## The minimum direct gap, mean nearest-neighbour distance, electron affinity and surface energy of films with (001) faces

The minimum direct gap, mean nearest-neighbour distance, electron affinity and surface energy of 9 films with (001) faces were computed with r2SCAN. VASP was used for all runs, and the table shows the results.

| crystal | crystal structure | film | minimum direct gap (eV) | mean nearest-neighbour distance (Å) | electron affinity (eV) | surface energy (J/m²) |
|---|---|---|---|---|---|---|
| InCl(001) | Cmcm | 9.0 Å | 2.298 | 2.80 | 3.235 | 0.133 |
| PbTe(001) | rock salt | 12.9 Å | 1.421 | 3.06 | 3.354 | 0.193 |
| GaAs(001) | Pa-3 | 7.1 Å | 1.910 | 2.42 | 3.917 | 0.291 |
| KNaTe(001) | Pnma | 18.5 Å | 2.409 | 3.21 | 1.248 | 0.317 |
| SrS(001) | rock salt | 17.9 Å | 2.898 | 3.00 | 1.854 | 0.459 |
| CdO(001) | rock salt | 18.8 Å | 1.451 | 2.36 | 4.853 | 0.764 |
| RuTe2(001) | Pa-3 | 6.4 Å | 0.575 | 2.57 | 4.378 | 0.855 |
| TaInO4(001) | P2/c | 5.2 Å | 3.340 | 1.91 | 3.854 | 1.409 |
| TiO2(001) | rutile | 4.4 Å | 1.819 | 1.87 | 3.903 | 2.255 |

The electron affinity is largest for CdO(001) (4.853 eV) and smallest for KNaTe(001) (1.248 eV). Crystals with a larger electron affinity mostly have a smaller mean nearest-neighbour distance.

Compare RuTe2(001) with TaInO4(001). The electron affinity is 4.378 eV for RuTe2(001) and 3.854 eV for TaInO4(001). The mean nearest-neighbour distance is 2.57 Å for RuTe2(001) and 1.91 Å for TaInO4(001), so it is larger for the crystal with the larger electron affinity. The mean electron affinity is 4.203 eV for the 3 crystals that contain oxygen, and 2.998 eV for the others.